Calculations with PBE in VASP gave the formation energy, mean nearest-neighbour distance, density of states near the Fermi level and density of 10 crystals of space group C2/m, which are collected in the table below.

```
crystal,formation energy (eV/atom),mean nearest-neighbour distance (Å),DOS within 0.2 eV of the Fermi level (states/eV per atom),density (g/cm³)
NbW4,-0.0534,2.7512,0.399,16.7
TaAl6W,-0.2171,2.7066,0.406,7.0
Mg2TiB6,-0.3949,1.9778,0.238,3.2
Zr5C2N3,-1.4700,2.2995,0.255,6.9
LaHfFe4Si4,-0.5781,2.3916,0.763,7.3
Al5Ni,-0.1546,2.6647,0.383,3.6
TaMnSi4,-0.3322,2.5520,0.331,7.3
Al5Ir,-0.3142,2.6593,0.332,5.9
Fe3Co2Pd5,-0.0109,2.6608,0.893,10.0
Al2NiAg,-0.2008,2.5638,0.382,6.2
```

Of the crystals in the table, Fe3Co2Pd5 had the highest formation energy, at -0.0109 eV/atom, and Zr5C2N3 the lowest, at -1.4700 eV/atom. On the whole, where the mean nearest-neighbour distance was larger, the formation energy was higher too. Compared with Fe3Co2Pd5, TaAl6W had a larger mean nearest-neighbour distance, 2.7066 Å against 2.6608 Å, and yet a lower formation energy, -0.2171 eV/atom against -0.0109 eV/atom, contrary to the tendency.